### Crystals of two elements: transverse speed of sound, longitudinal speed of sound and entropy at 298 K

The following table gives the transverse speed of sound, longitudinal speed of sound and entropy at 298 K of 8 crystals of two elements. The values are results of PBEsol calculations carried out in VASP.

| crystal | transverse speed of sound (km/s) | longitudinal speed of sound (km/s) | entropy at 298 K (J/(K·mol of atoms)) |
|---|---|---|---|
| NiW3 (Cu3Au type) | 2.3 | 4.87 | 35.80 |
| IrRu3 (Cu3Au type) | 4.0 | 6.67 | 31.40 |
| ZnF2 (rutile) | 2.7 | 5.70 | 25.51 |
| LaSb (rock salt) | 2.2 | 3.91 | 43.06 |
| NiRu3 (P-6m2) | 3.7 | 6.65 | 28.39 |
| InAs (wurtzite) | 2.1 | 4.01 | 39.40 |
| OsRe (Pmma) | 3.4 | 5.89 | 33.47 |
| Ca2Bi (I4/mmm) | 2.2 | 3.62 | 42.39 |

LaSb shows the highest entropy at 298 K in the table (43.06 J/(K·mol of atoms)), ZnF2 the lowest (25.51 J/(K·mol of atoms)). On the whole, the entropy at 298 K is lower where the longitudinal speed of sound is higher. The tendency fails for IrRu3 relative to ZnF2: the longitudinal speed of sound is higher for IrRu3 (6.67 km/s, as against 5.70 km/s), whereas the entropy at 298 K is higher (31.40 J/(K·mol of atoms), as against 25.51 J/(K·mol of atoms)).